### Crystals that contain platinum, calculated minimum optical phonon frequency and bulk modulus

The table lists minimum optical phonon frequency and bulk modulus for 12 crystals that contain platinum, calculated with PBEsol in the unnamed code.

| crystal | min. optical phonon at Γ (cm⁻¹) | bulk modulus (GPa) |
|---|---|---|
| PdPt3 (Cu3Au type) | 128 | 269.08 |
| CuPtMo2 (P4mm) | 105 | 251.87 |
| PtRhMo6 (Pm-3) | 103 | 287.84 |
| PtRhIr2 (P4mm) | 95 | 333.87 |
| Al4CuPt (R-3m) | 93 | 118.53 |
| TiAl2Pt (P3m1) | 92 | 133.54 |
| VNiPt (Pmmm) | 84 | 259.03 |
| HfPtSi2 (Pmn2_1) | 75 | 179.65 |
| NiPtGe (Pmmn) | 58 | 198.82 |
| Cs2PtH3F3 (Fmm2) | 51 | 16.98 |
| AgAu2Pt3 (Amm2) | 42 | 216.37 |
| CdPtTeSe (P4/mmm) | 28 | 98.36 |

- A higher minimum optical phonon frequency tends to go with a higher bulk modulus, with some exceptions.
- Compared with AgAu2Pt3, Al4CuPt has the higher minimum optical phonon frequency (93 cm⁻¹ against 42 cm⁻¹), yet its bulk modulus of 118.53 GPa is lower than the 216.37 GPa of AgAu2Pt3.
- The minimum optical phonon frequency ranges from 28 cm⁻¹ for CdPtTeSe to 128 cm⁻¹ for PdPt3.